Computed ionisation energy, minimum direct gap and mean nearest-neighbour distance of films that contain sulfur

Below are the ionisation energy, minimum direct gap and mean nearest-neighbour distance of 17 films that contain sulfur. All values were calculated at the r2SCAN+D3(BJ)-ATM level with the unnamed plane-wave code.

\begin{tabular}{lrrrrr}
\hline
crystal & crystal structure & film & ionisation energy (eV) & minimum direct gap (eV) & mean nearest-neighbour distance (Å) \\
\hline
CaSO4(100) & Cmcm & 10.5 Å & 7.76 & 6.6 & 1.6210 \\
Sr3Ca3Ti6S4O14(100) & – & 8 Å, S at the surface & 7.33 & 1.7 & 2.0681 \\
Na2Nb2SO5(10-11) & – & 9 Å, S at the surface & 6.68 & 3.3 & 2.0129 \\
Mg2ZnCd2S5(100) & Imm2 & 4.0 Å & 6.34 & 3.0 & 2.3499 \\
Zr5Si5S4O16(001) & – & 13 Å, S at the surface & 6.22 & 2.0 & 1.7907 \\
ZnAlPS(11-20) & R3m & 9.6 Å & 6.07 & 2.3 & 2.2888 \\
Ag3AsS4(100) & Pmn2\_1 & 15.5 Å & 5.91 & 1.4 & 2.2997 \\
CsCSN(100) & Pnma & 12.3 Å & 5.78 & 4.9 & 1.7857 \\
ZnHg2TeS2(100) & Imm2 & 8.6 Å & 5.74 & 1.5 & 2.4047 \\
ZrSO(101) & P4/nmm & 9.3 Å & 5.57 & 1.6 & 2.2700 \\
GaCuS2(100) & Pmn2\_1 & 5.7 Å & 5.46 & 1.1 & 2.2121 \\
ZnHg2Te2S(010) & – & 13 Å, S at the surface & 5.19 & 0.5 & 2.5407 \\
Cu2GeS3(010) & Cc & 11.3 Å & 5.14 & 0.7 & 2.2249 \\
In4CdSb4S(11-20) & R3m & 4.5 Å & 5.09 & 1.7 & 2.6835 \\
AgSbS(100) & Pnma & 6.2 Å & 4.93 & 1.1 & 2.4384 \\
SrCu2S2(101) & I4/mmm & 10.7 Å & 4.53 & 1.0 & 2.4397 \\
Sr2ZnCu2S2O2(100) & I4/mmm & 6.0 Å & 3.77 & 0.7 & 2.2396 \\
\hline
\end{tabular}

ZnHg2Te2S(010) shows the smallest minimum direct gap (0.5 eV), and CaSO4(100) the largest (6.6 eV). The minimum direct gap and the ionisation energy broadly rise together. Crystals with a larger minimum direct gap mostly also have a higher ionisation energy. An exception is CsCSN(100): its minimum direct gap (4.9 eV) is larger than that of Sr3Ca3Ti6S4O14(100) (1.7 eV), yet its ionisation energy (5.78 eV) is lower than that of Sr3Ca3Ti6S4O14(100) (7.33 eV). Of the crystals listed, 4 contain copper. Their mean minimum direct gap is 0.9 eV, while the others have a mean of 2.4 eV.